**Density of states near the Fermi level and substitution energy of point defects in crystals that contain arsenic**

I ran PBE calculations in GPAW for 11 point defects in crystals that contain arsenic. The table gives the resulting density of states near the Fermi level and substitution energy for each of them.

| crystal | crystal structure | defect | DOS within 0.4 eV of the Fermi level (states/eV per atom) | substitution energy (eV) |
|---|---|---|---|---|
| Cu8SbAs3 | Amm2 | Sn-doped, cell of 24 atoms | 0.32 | 0.01 |
| Ga4Sb3As | R3m | S-doped, cell of 32 atoms | 0.09 | 0.06 |
| Ti2GaAs3 | P-6m2 | Si-doped, cell of 24 atoms | 0.49 | 0.40 |
| La6GaAs | P4/mmm | Ge-doped, cell of 32 atoms | 1.19 | 0.67 |
| KCu4As2 | R-3m | Zn-doped, cell of 28 atoms | 0.25 | 0.93 |
| BeGeAs2 | R3m | Sb-doped, cell of 28 atoms | 0.12 | 0.97 |
| Hf3As2S3 | P-62m | Ge-doped, cell of 24 atoms | 0.23 | 1.08 |
| GaIn2SbAs2 | P3m1 | Si-doped, cell of 24 atoms | 0.15 | 1.12 |
| Al2AsP | P-3m1 | Sn-doped, cell of 48 atoms | 0.21 | 1.35 |
| ZnSiAs2 | R3m | Sb-doped, cell of 28 atoms | 0.25 | 1.74 |
| NbSiAs | P4/nmm | In-doped, cell of 24 atoms | 0.28 | 2.06 |

No crystal in the table has a substitution energy above that of In-doped NbSiAs (2.06 eV) or below that of Sn-doped Cu8SbAs3 (0.01 eV). Substitution energy does not follow density of states near the Fermi level here in any way I can make out. If I take only the 3 crystals that contain antimony, the mean substitution energy is 0.40 eV. Without them it is 1.15 eV.

I treat the defects as neutral and take the pure elements as the source and sink for exchanged atoms.